Crystals of space group I4/mmm: calculated longitudinal speed of sound, density and Poisson's ratio

Calculations with PBE in the unnamed code provided the longitudinal speed of sound, density and Poisson's ratio of 14 crystals of space group I4/mmm, which are listed in the table below. The mean atomic mass requires no calculation, since it is determined by the formula alone. PBE usually gives volumes slightly larger than measured, and so densities slightly too low.

| crystal | longitudinal speed of sound (km/s) | density (g/cm³) | Poisson's ratio | mean atomic mass (u) |
|---|---|---|---|---|
| Ca | 4.219 | 1.577 | 0.30 | 40 |
| Na2Li4MnCl8 | 4.304 | 2.201 | 0.28 | 27 |
| Ti2N2O | 8.389 | 3.247 | 0.38 | 28 |
| Y2Al5In | 5.758 | 4.375 | 0.19 | 53 |
| Sc4InN5 | 8.467 | 5.126 | 0.21 | 36 |
| MnSi2 | 8.254 | 5.202 | 0.23 | 37 |
| CoSi2 | 7.143 | 5.294 | 0.31 | 38 |
| BaMnBiP | 3.536 | 6.511 | 0.24 | 108 |
| BaMnBiAs | 3.347 | 6.839 | 0.23 | 119 |
| BaMnBiSb | 3.130 | 6.853 | 0.24 | 131 |
| WSi2 | 6.969 | 9.717 | 0.16 | 80 |
| Y2InTl5 | 2.609 | 10.114 | 0.35 | 164 |
| WGe2 | 5.442 | 11.798 | 0.19 | 110 |
| Pt5Rh3 | 4.613 | 17.721 | 0.33 | 161 |

The highest Poisson's ratio in the table belongs to Ti2N2O (0.38), the lowest to WSi2 (0.16). Knowing the Poisson's ratio of a crystal in this table gives no clear indication of its longitudinal speed of sound. When one element is exchanged for the next member further down its group, as in BaMnBiP 0.24, BaMnBiAs 0.23, BaMnBiSb 0.24, the Poisson's ratio changes direction along the way.